# Results for crystals that contain tin: band gaps

Calculations with SCAN in GPAW have given us the band gaps of 7 crystals that contain tin, which are set out in the table below. Before these calculations, the crystal structures had been relaxed with r2SCAN. The column for mean atomic mass is derived from the formulas alone and required no calculation.

```
crystal           structure  band gap (eV)  mean atomic mass (u)
CsSnI3     cubic perovskite          0.449                   126
YNb6Sn6              P6/mmm          0.000                   105
CaAl2SnO6               R32          1.645                    31
CuAu2Sn3               C2/m          0.000                   136
GeSn              NiAs type          0.000                    96
TiSnPb2O6             Fm-3m          3.003                    68
WSnO5                Pmc2_1          0.988                    55
```

The 3 crystals that contain oxygen have a mean band gap of 1.879 eV, against 0.112 eV for the remaining ones. The table suggests that a higher mean atomic mass goes, more often than not, with a smaller band gap. Against this trend, CsSnI3 combines a higher mean atomic mass than GeSn (126 u versus 96 u) with a band gap that is larger (0.449 eV versus 0.000 eV).